### Table of band gaps for crystals that contain gallium

The following data cover 9 crystals that contain gallium. Their band gaps were calculated with PBE, using Quantum ESPRESSO. Each structure had first been relaxed with PBEsol. The mean atomic mass requires no calculation, being determined by the formula.

| crystal | structure | band gap (eV) | mean atomic mass (u) |
|---|---|---|---|
| Ga3InB2P6 | P3m1 | 0.190 | 44.29 |
| Al5GaN6 | P3m1 | 3.475 | 24.06 |
| GaAlN2 | Cm | 2.939 | 31.18 |
| Sc2GaPt8Sb | R3m | 0.000 | 153.50 |
| Ga4InSb3P2 | R3m | 0.000 | 82.09 |
| AlGa3P4 | R3m | 1.587 | 45.01 |
| GaIn4SbAs4 | Imm2 | 0.000 | 95.05 |
| Nb6GaSn | Pm-3 | 0.000 | 93.23 |
| Al3Ga2N5 | R3m | 2.873 | 29.04 |

The 3 crystals that contain nitrogen have a mean band gap of 3.096 eV, against 0.296 eV for the rest. Crystals with a larger band gap tend to have a lower mean atomic mass. The tendency does not hold for GaAlN2 and Al3Ga2N5. Here the crystal with the larger band gap, GaAlN2 (2.939 eV against 2.873 eV), has the higher mean atomic mass (31.18 u against 29.04 u).